## Computed elastic constant C12, elastic constant C44 and Young's modulus for crystals of two elements

Each row is one of 13 crystals of two elements, with its elastic constant C12, elastic constant C44 and Young's modulus as calculated with PW91 in VASP.

```
crystal             C12 (GPa)  C44 (GPa)  Young's modulus (GPa)
NbN (rock salt)         142.9       74.0                    327
FeRu (CsCl type)        194.2      149.8                    243
InN (rock salt)         115.6      115.8                    235
Ni3Ge (Cu3Au type)      147.1      100.7                    216
GeSe (rock salt)          8.7       30.6                    107
GaAs (zinc blende)       42.0       51.2                    100
GeSn (zinc blende)       32.3       36.1                     72
InAs (zinc blende)       38.1       33.0                     64
GeSe (R3m)               24.7       27.9                     61
SiSn5 (P-3m1)            28.5       20.5                     55
HgS (zinc blende)        45.4       23.8                     42
CuCl (zinc blende)       46.1       15.4                     30
Li3Ag (Fm-3m)            25.5       20.4                     21
```

As a rough rule in this table, a higher elastic constant C44 goes along with a higher Young's modulus, with some exceptions. Not every pair fits. With 115.8 GPa, InN has a higher elastic constant C44 than NbN (74.0 GPa), and still its Young's modulus of 235 GPa is lower than that of NbN, 327 GPa. Of all the crystals here, FeRu gives the highest elastic constant C44, 149.8 GPa, and CuCl the lowest elastic constant C44, 15.4 GPa.